**Crystals that contain sulfur: Debye temperature, density and mean nearest-neighbour distance**

We calculate the Debye temperature, density and mean nearest-neighbour distance of 13 crystals that contain sulfur with PET-MAD-S 1.6 in UPET and collect the values in the table below.

```
crystal,elastic Debye temperature (K),density (g/cm³),mean nearest-neighbour distance (Å)
Pb5Te4S (I4/mmm),165.8,7.8,3.14
Cd4TeS3 (Cm),187.7,5.1,2.58
Mg2HgTe2S (P3m1),188.1,4.9,2.67
InAuS3 (Cc),193.1,5.6,2.40
Pb3SeS2 (P-3m1),200.8,7.6,3.01
GaInCdS4 (Ama2),240.7,4.1,2.33
Ga2In2SeS3 (Pm),241.0,4.7,2.45
Cd3Se2S (Immm),262.2,6.6,2.77
Al2In2Se3S3 (C2),302.9,4.8,2.48
Li2ZnSiS4 (I-4),370.9,2.5,2.24
Nb3S4 (P6_3/m),400.1,4.9,2.49
CaMgS2 (Fd-3m),499.9,2.6,2.69
Be5TeS4 (I-4m2),552.6,3.1,2.15
```

The table shows a tendency for the Debye temperature to decrease as the density increases. Compare Cd3Se2S with Mg2HgTe2S: Cd3Se2S has the higher density (6.6 g/cm³ versus 4.9 g/cm³) but the higher Debye temperature (262.2 K versus 188.1 K).

A further counterexample comes from Nb3S4 and GaInCdS4. The density of Nb3S4 (4.9 g/cm³) exceeds that of GaInCdS4 (4.1 g/cm³), yet Nb3S4 has a Debye temperature of 400.1 K, which is higher than the 240.7 K of GaInCdS4. The Debye temperature peaks at 552.6 K for Be5TeS4 and bottoms out at 165.8 K for Pb5Te4S.